The following table contains calculated minimum direct gap and ionisation energy for 15 films that contain tellurium. All calculations used HSE06 and were run in VASP. The structures employed here were taken from earlier relaxations performed with r2SCAN.

| crystal | crystal structure | film | minimum direct gap (eV) | ionisation energy (eV) |
|---|---|---|---|---|
| HgTe(110) | zinc blende | 13.8 Å | 0.92 | 5.3 |
| SnPbTeSe(100) | P4/nmm | 6.6 Å | 0.94 | 4.5 |
| SnPbTe2(110) | P4/mmm | 6.4 Å | 1.25 | 4.5 |
| Hg5TeSe4(100) | I-4m2 | 6.6 Å | 1.26 | 5.6 |
| Ge2TeSe(010) | Cm | 10.1 Å | 1.42 | 5.2 |
| CdPb4Te5(110) | I4/m | 7.1 Å | 1.56 | 4.7 |
| Zn2CdHg3Te6(010) | Cm | 13.4 Å | 1.62 | 5.6 |
| CdHgTeS(11-20) | P3m1 | 8.7 Å | 1.88 | 6.0 |
| ZnHgTeSe(11-20) | P3m1 | 8.5 Å | 1.92 | 5.7 |
| Zn4HgTe5(11-20) | R3m | 8.7 Å | 2.16 | 5.7 |
| Pb2TeS(11-20) | R-3m | 4.4 Å | 2.27 | 5.2 |
| HgCdTe2(11-20) | P3m1 | 4.6 Å | 2.60 | 5.9 |
| Cd2TeS(11-20) | R3m | 4.4 Å | 2.93 | 6.2 |
| MgTe(11-20) | wurtzite | 6.9 Å | 3.51 | 6.3 |
| Cs2TeCl6(111) | Fm-3m | 18.1 Å | 3.63 | 6.7 |

As a rule, though not in every case, the ionisation energy is higher for crystals whose minimum direct gap is larger. CdPb4Te5(110) and HgTe(110) provide a counterexample. The minimum direct gap of CdPb4Te5(110) is larger (1.56 eV against 0.92 eV), but the ionisation energy of CdPb4Te5(110) is lower (4.7 eV against 5.3 eV). Across the table, the minimum direct gap is largest for Cs2TeCl6(111) (3.63 eV) and smallest for HgTe(110) (0.92 eV). SnPbTe2(110) (1.25 eV) and Hg5TeSe4(100) (1.26 eV) differ little in minimum direct gap. Their ionisation energies, 4.5 eV and 5.6 eV, are however clearly distinct. Of the crystals listed, 4 contain selenium. Their minimum direct gap averages 1.39 eV, whereas the remaining crystals average 2.21 eV.